## Calculated density of states near the Fermi level and work function for a set of films that contain silicon

The table lists 12 films that contain silicon. For each, the density of states near the Fermi level and work function come from revPBE calculations run in VASP. These values rest on structures relaxed with PBEsol.

```
crystal          crystal structure    film  DOS within 0.2 eV of the Fermi level (states/eV per atom)  work function (eV)
TaSi2(0001)                 P6_422  10.9 Å                                                       0.71               4.054
CoPtSiGe(001)                 P2_1  16.5 Å                                                       0.39               4.931
TiSi2(001)                    Cmcm   8.9 Å                                                       0.35               4.400
ZrHfSi2(100)                P2_1/c  12.2 Å                                                       0.47               4.207
WSiGe(100)                    C2/m   8.3 Å                                                       0.53               4.326
CoSi2(110)                fluorite   9.4 Å                                                       0.56               4.781
NbSi2(0001)                 P6_222   8.8 Å                                                       0.76               3.855
NiSi(001)                     Pnma   5.5 Å                                                       0.57               4.155
PdPtSi2(100)                Pmn2_1   7.1 Å                                                       0.38               4.699
TiNbSi4(110)                  F222   8.3 Å                                                       0.52               4.025
HfTiSi2Ge2(100)                 C2   8.7 Å                                                       0.48               3.967
LaMnSi(100)                 P4/nmm  10.0 Å                                                       0.80               2.678
```

The density of states near the Fermi level ranges from 0.35 states/eV per atom for TiSi2(001) to 0.80 states/eV per atom for LaMnSi(100). The density of states near the Fermi level and the work function mostly run opposite: where the density of states near the Fermi level is higher, the work function tends to be smaller. An exception is CoSi2(110): its density of states near the Fermi level is higher than that of ZrHfSi2(100) (0.56 states/eV per atom against 0.47 states/eV per atom), yet its work function is larger (4.781 eV against 4.207 eV). A further exception is NiSi(001) compared with HfTiSi2Ge2(100). NiSi(001) has the higher density of states near the Fermi level (0.57 states/eV per atom versus 0.48 states/eV per atom), while its work function of 4.155 eV is larger than that of HfTiSi2Ge2(100), which is 3.967 eV.